# Crystals that contain oxygen: net spin moment per atom and band gap

Calculations with PBE+U in GPAW gave the net spin moment per atom and band gap shown here. The table contains 10 crystals that contain oxygen. A prior relaxation with PBE provided the structures for these calculations. The mean atomic mass is not a result of the calculations. It follows from the formula. The calculations cover crystals that may never have been made. Some of them exist only on paper.

```json
[
  {"crystal": "LiHfFeO4 (I-4m2)", "mean atomic mass (u)": 43.61, "net moment per atom (μB)": 0.000, "band gap (eV)": 2.8},
  {"crystal": "VO (I4/mmm)", "mean atomic mass (u)": 33.47, "net moment per atom (μB)": 0.000, "band gap (eV)": 2.1},
  {"crystal": "Fe3TeO6 (R3)", "mean atomic mass (u)": 39.11, "net moment per atom (μB)": 0.400, "band gap (eV)": 0.5},
  {"crystal": "La2AlFeO6 (P4/mmm)", "mean atomic mass (u)": 45.66, "net moment per atom (μB)": 0.500, "band gap (eV)": 1.3},
  {"crystal": "NaVO2 (C2/m)", "mean atomic mass (u)": 26.48, "net moment per atom (μB)": 0.500, "band gap (eV)": 2.5},
  {"crystal": "MnAs2O6 (P-31m)", "mean atomic mass (u)": 33.42, "net moment per atom (μB)": 0.556, "band gap (eV)": 1.6},
  {"crystal": "CoSnO3 (R3c)", "mean atomic mass (u)": 45.13, "net moment per atom (μB)": 0.600, "band gap (eV)": 0.5},
  {"crystal": "NaMnO2 (C2/m)", "mean atomic mass (u)": 27.48, "net moment per atom (μB)": 1.000, "band gap (eV)": 1.9},
  {"crystal": "MnFe4CoO8 (F-43m)", "mean atomic mass (u)": 33.23, "net moment per atom (μB)": 1.999, "band gap (eV)": 0.5},
  {"crystal": "FeO (rock salt)", "mean atomic mass (u)": 35.92, "net moment per atom (μB)": 2.005, "band gap (eV)": 0.0}
]
```

The largest band gap in the table belongs to LiHfFeO4, at 2.8 eV. The smallest belongs to FeO, at 0.0 eV. Crystals with a larger band gap mostly have a smaller net spin moment per atom. This is a tendency, and exceptions occur. NaMnO2 and Fe3TeO6 go against this tendency. NaMnO2 has the larger band gap of the two (1.9 eV against 0.5 eV). Yet its net spin moment per atom is larger (1.000 μB against 0.400 μB).